**Comparing crystals that contain germanium by minimum direct gaps**

Below you will find 15 crystals that contain germanium. Their minimum direct gaps were calculated with PBE0@PBE, and GPAW was the program used. Before these calculations, the crystal structures had been relaxed with r2SCAN+rVV10. Only the mean atomic mass is not calculated here. It is simply derived from the formula of each crystal.

| crystal | structure | minimum direct gap (eV) | mean atomic mass (u) |
|---|---|---|---|
| Ge2Sn2Te3Se | Pm | 1.5 | 106 |
| Ge5Sn3Se4S4 | Pm | 2.0 | 73 |
| MgZrGe2O5 | P3m1 | 3.3 | 38 |
| GeBi2Sb2Te7 | P3m1 | 1.2 | 136 |
| Ge4TeSe3 | Pm | 1.7 | 82 |
| Ge7SnSe8 | Cm | 2.1 | 79 |
| GeBi2Sb2Se7 | P3m1 | 1.0 | 107 |
| GeSnPb2F8 | P4mm | 5.3 | 63 |
| ZnGeO2 | P4mm | 3.4 | 43 |
| Ge2Bi2Te5 | P-3m1 | 1.6 | 133 |
| GeBi2Sb2S7 | P3m1 | 1.6 | 80 |
| Ca2GeSnF8 | P4mm | 5.6 | 35 |
| Ge3SnTeSe3 | Pm | 1.7 | 88 |
| Sr2GeSnF8 | P4mm | 5.5 | 43 |
| MgHfGe2O5 | P3m1 | 3.3 | 48 |

As a general pattern, the mean atomic mass tends to be lower where the minimum direct gap is larger. Some crystals may not follow it. Looking closely, GeSnPb2F8 and MgZrGe2O5 do not fit the pattern. The minimum direct gap is 5.3 eV for GeSnPb2F8 and 3.3 eV for MgZrGe2O5, while the mean atomic mass is 63 u for GeSnPb2F8 and 38 u for MgZrGe2O5, so the mean atomic mass of GeSnPb2F8 is higher. Likewise, comparing Ge3SnTeSe3 and GeBi2Sb2S7 shows that the tendency does not always hold. The minimum direct gap is larger for Ge3SnTeSe3 (1.7 eV) than for GeBi2Sb2S7 (1.6 eV), but the mean atomic mass is higher for Ge3SnTeSe3 (88 u) than for GeBi2Sb2S7 (80 u). Splitting the table into two groups helps. Those that contain fluorine, 3 crystals in all, average 5.5 eV in minimum direct gap, compared with 2.0 eV for the rest. Among these crystals, Ca2GeSnF8 has the largest minimum direct gap (5.6 eV). The smallest value, 1.0 eV, is found for GeBi2Sb2Se7. No steady trend appears in GeBi2Sb2S7 1.6 eV, GeBi2Sb2Se7 1.0 eV, GeBi2Sb2Te7 1.2 eV. Going down the group for the one element that changes, the minimum direct gap goes up at some steps and down at others.